Calculated band gaps for crystals that contain sulfur

For 9 crystals that contain sulfur, we calculated the band gaps with PBEsol0 in PySCF, and the results are listed in the table. The crystal structures were relaxed beforehand with a different method, r2SCAN+D3(BJ). Unlike the other columns, the mean atomic mass needs no calculation, since the formula alone fixes it.

```json
[
  {"crystal": "Bi2S3", "structure": "R-3m", "mean atomic mass (u)": 102.83, "band gap (eV)": 1.90},
  {"crystal": "HfS2", "structure": "CdI2 type", "mean atomic mass (u)": 80.87, "band gap (eV)": 2.53},
  {"crystal": "WSnS4", "structure": "P-6m2", "mean atomic mass (u)": 71.80, "band gap (eV)": 1.00},
  {"crystal": "WMoS4", "structure": "P-6m2", "mean atomic mass (u)": 68.01, "band gap (eV)": 2.01},
  {"crystal": "SnS2", "structure": "CdI2 type", "mean atomic mass (u)": 60.94, "band gap (eV)": 2.82},
  {"crystal": "SnS2", "structure": "Ibam", "mean atomic mass (u)": 60.94, "band gap (eV)": 3.67},
  {"crystal": "GeS2", "structure": "Ibam", "mean atomic mass (u)": 45.58, "band gap (eV)": 3.60},
  {"crystal": "SiS2", "structure": "Ibam", "mean atomic mass (u)": 30.74, "band gap (eV)": 4.39},
  {"crystal": "BS", "structure": "P-3m1", "mean atomic mass (u)": 21.44, "band gap (eV)": 3.63}
]
```

Compare mean atomic mass and band gap and you find that the higher the mean atomic mass, the smaller the band gap, in most but not all cases. A counterexample is SnS2 (Ibam), which has a higher mean atomic mass than GeS2 (60.94 u against 45.58 u) and still a band gap that is larger (3.67 eV against 3.60 eV). Of all the crystals listed, SiS2 has the largest band gap (4.39 eV) and WSnS4 the smallest (1.00 eV). Consider SiS2 4.39 eV, GeS2 3.60 eV, SnS2 (Ibam) 3.67 eV. One element moves down its group each time, yet the band gap does not change in one direction only.